# Crystals that contain silicon: band gaps

The table below gives the band gaps of 12 crystals that contain silicon, calculated with PBE+D3(BJ) in ABINIT. Structural relaxation was carried out separately, with PBEsol, before the present calculations were run. Mean atomic masses are included for reference. They are fixed by the composition and do not come from the calculations.

```json
[
  {"crystal": "Li2Si2O5", "structure": "Ccc2", "band gap (eV)": 5.324, "mean atomic mass (u)": 16.7},
  {"crystal": "SiGeO4", "structure": "P6_3", "band gap (eV)": 4.383, "mean atomic mass (u)": 27.5},
  {"crystal": "Si3N4", "structure": "P6_3/m", "band gap (eV)": 4.341, "mean atomic mass (u)": 20.0},
  {"crystal": "Si5GeN8", "structure": "Pm", "band gap (eV)": 4.101, "mean atomic mass (u)": 23.2},
  {"crystal": "Si2GeN4", "structure": "Cc", "band gap (eV)": 3.310, "mean atomic mass (u)": 26.4},
  {"crystal": "SiGe3O8", "structure": "Cmmm", "band gap (eV)": 2.272, "mean atomic mass (u)": 31.2},
  {"crystal": "SiO2", "structure": "fluorite", "band gap (eV)": 2.114, "mean atomic mass (u)": 20.0},
  {"crystal": "Si5PbN8", "structure": "Pm", "band gap (eV)": 1.632, "mean atomic mass (u)": 32.8},
  {"crystal": "MgSiN2", "structure": "R3m", "band gap (eV)": 1.537, "mean atomic mass (u)": 20.1},
  {"crystal": "Si3Sn2C5", "structure": "R3m", "band gap (eV)": 0.712, "mean atomic mass (u)": 38.2},
  {"crystal": "ZnSiN2", "structure": "R3m", "band gap (eV)": 0.681, "mean atomic mass (u)": 30.4},
  {"crystal": "CdSiN2", "structure": "R3m", "band gap (eV)": 0.000, "mean atomic mass (u)": 42.1}
]
```

The largest band gap in the table belongs to Li2Si2O5 (5.324 eV). The smallest band gap belongs to CdSiN2 (0.000 eV). The band gap and the mean atomic mass broadly move in opposite directions: entries whose band gap is larger mostly have a mean atomic mass that is lower. One departure from the trend involves SiGeO4 and SiO2. The band gap is 4.383 eV for SiGeO4 and 2.114 eV for SiO2, whereas the mean atomic mass is 27.5 u and 20.0 u respectively, so the mean atomic mass of SiGeO4 is higher despite its larger band gap. Likewise, SiGe3O8 has a larger band gap than MgSiN2 (2.272 eV and 1.537 eV respectively), whereas its mean atomic mass, at 31.2 u, is higher than that of MgSiN2, at 20.1 u.